In this exercise we work with 9 crystals with the zinc-blende structure, whose effective electron mass and minimum direct gap were computed at the mBJ level in VASP 6.6.1. Structural relaxation was not part of these runs: it had been done before with PBEsol.

| crystal | electron mass (mₑ) | minimum direct gap (eV) |
|---|---|---|
| BN | 0.399 | 10.3 |
| BeTe | 0.393 | 4.2 |
| SiC | 0.321 | 5.5 |
| AlSb | 0.316 | 2.2 |
| SiGe | 0.288 | 2.4 |
| MgSe | 0.265 | 4.0 |
| ZnSe | 0.191 | 2.9 |
| ZnTe | 0.165 | 2.6 |
| InP | 0.121 | 1.6 |

At the top of the range stands BN, with an effective electron mass of 0.399 mₑ. At the bottom stands InP, with 0.121 mₑ. As a rule, though not without exceptions, a larger effective electron mass goes together with a larger minimum direct gap in this table. Compare AlSb with ZnSe. With 0.316 mₑ against 0.191 mₑ, AlSb has the larger effective electron mass, and still its minimum direct gap is smaller: 2.2 eV against 2.9 eV. Similar effective electron mass does not guarantee similar minimum direct gap, as BN (0.399 mₑ, 10.3 eV) and BeTe (0.393 mₑ, 4.2 eV) show.